Crystals of 5 elements: band gaps

For 16 crystals of 5 elements, the table gives the band gaps as calculated with TASK. The calculations were run in VASP 6.6.1. The relaxation of the structures was done separately, with r2SCAN, before these calculations. The mean atomic mass is given by the formula alone, so it is not a calculated result.

| crystal | structure | mean atomic mass (u) | band gap (eV) |
|---|---|---|---|
| LaYSc3BiO9 | Cm | 47.7 | 4.27 |
| Cd2SiGeAs2P2 | C2 | 67.2 | 1.61 |
| Na2HgSnTe2S2 | Fmm2 | 85.6 | 0.87 |
| K2HgSnTe2S2 | Fmm2 | 89.6 | 0.86 |
| NaLi2Lu3Rh3Sb3 | Imm2 | 103.0 | 0.81 |
| ScAl2CNO | R-3m | 23.5 | 0.77 |
| Na2LiLu3Rh3Sb3 | Imm2 | 104.3 | 0.64 |
| CdAg2SnSe2S2 | P1 | 83.6 | 0.41 |
| Ag2HgSnTe2S2 | Fmm2 | 106.8 | 0.28 |
| Au2HgSnTe2S2 | Fmm2 | 129.1 | 0.19 |
| Al8SiCS2N4 | Amm2 | 23.5 | 0.00 |
| ScAl2SiNO | R-3m | 26.2 | 0.00 |
| CdAg2SnSe2S2 | Aem2 | 83.6 | 0.00 |
| Zn2Cu2SiSn3P8 | C2 | 55.6 | 0.00 |
| ScAl2GeNO | R-3m | 33.6 | 0.00 |
| CdAg2SnSe2S2 | Ama2 | 83.6 | 0.00 |

Knowing the mean atomic mass of one of these crystals doesn't tell you much about its band gap.